### Table of density and mean nearest-neighbour distance for crystals with the rock-salt structure

This table gives density and mean nearest-neighbour distance for 13 crystals with the rock-salt structure. None of these values are measured. They come from MACE-MPA-0 calculations carried out in MACE 0.3.16. Keep in mind that the mean atomic mass is taken from the formula and is not an outcome of the calculations.

```
crystal  mean atomic mass (u)  density (g/cm³)  mean nearest-neighbour distance (Å)
LiH                       4.0              0.8                                 2.00
MnS                      43.5              4.3                                 2.56
NiS                      45.4              5.7                                 2.37
SiGe                     50.4              4.7                                 2.62
MgTe                     76.0              4.7                                 2.99
AsSe                     76.9              5.8                                 2.80
YSe                      83.9              5.8                                 2.89
HfC                      95.3             12.6                                 2.33
GeSb                     97.2              6.6                                 2.91
ZrTe                    109.4              7.1                                 2.95
DyAs                    118.7              8.0                                 2.91
TbSe                    119.0              8.2                                 2.89
ErBi                    188.1             10.0                                 3.15
```

ErBi has the largest mean nearest-neighbour distance in the table (3.15 Å), and LiH the smallest (2.00 Å). Crystals with a larger mean nearest-neighbour distance mostly have a higher mean atomic mass as well, though this is a tendency and not a strict rule. Compare MgTe with TbSe. Although MgTe has the larger mean nearest-neighbour distance (2.99 Å versus 2.89 Å), its mean atomic mass of 76.0 u is lower than the 119.0 u of TbSe.